Table of minimum optical phonon frequency and volume per atom for crystals that contain lanthanum

We list 17 crystals that contain lanthanum in the table below. Each row shows the minimum optical phonon frequency and volume per atom of one crystal. These values were computed with PET-MAD-S 1.6 in UPET.

| crystal | structure | min. optical phonon at Γ (cm⁻¹) | volume per atom (Å³) |
|---|---|---|---|
| La2BiTe | I4_1/amd | 26.68 | 35.450 |
| La2ZnP2Te | P-6m2 | 32.49 | 33.761 |
| NaCaLaBr6 | P312 | 40.43 | 33.715 |
| LaBr3 | P6_3/m | 74.52 | 31.543 |
| La3Pb7 | Cmmm | 25.51 | 30.955 |
| LiLaW2Se8 | I-4 | −63.59 | 27.109 |
| LaTlHg2 | Heusler | 70.83 | 26.087 |
| La2CdPd2 | P4/mbm | 42.08 | 24.722 |
| LiLaW2S8 | I-4 | −98.46 | 23.817 |
| NaLaAl2Ge2 | Pmm2 | 51.96 | 23.710 |
| LaAl3Pt | I4mm | 73.34 | 20.406 |
| LaGaPt2Ge | Pmm2 | 41.32 | 19.465 |
| LaIr3Ge2 | P6/mmm | 45.67 | 17.805 |
| LaNi2Si2 | I4/mmm | 132.15 | 16.183 |
| LaN2 | fluorite | 296.90 | 15.922 |
| LaNbO4 | I4_1/a | 78.39 | 14.129 |
| LaB5C | P4mm | 154.32 | 9.889 |

The largest volume per atom belongs to La2BiTe. The smallest volume per atom belongs to LaB5C. In most cases, the crystal with the larger volume per atom has the lower minimum optical phonon frequency. LaBr3 and LaGaPt2Ge go against this tendency. The volume per atom of LaBr3 is larger, at 31.543 Å³ against 19.465 Å³. Yet its minimum optical phonon frequency is higher, at 74.52 cm⁻¹ against 41.32 cm⁻¹. The comparison of NaCaLaBr6 with LiLaW2S8 also runs against the tendency. The volume per atom is 33.715 Å³ for NaCaLaBr6 and 23.817 Å³ for LiLaW2S8, so it is larger for NaCaLaBr6. The minimum optical phonon frequency is 40.43 cm⁻¹ for NaCaLaBr6 and −98.46 cm⁻¹ for LiLaW2S8, so it is higher for NaCaLaBr6. In the table, a negative phonon frequency stands for an imaginary frequency. An imaginary frequency means that the structure is not stable in this form. The calculations do not settle whether all of these crystals can be made. Some of them are purely hypothetical.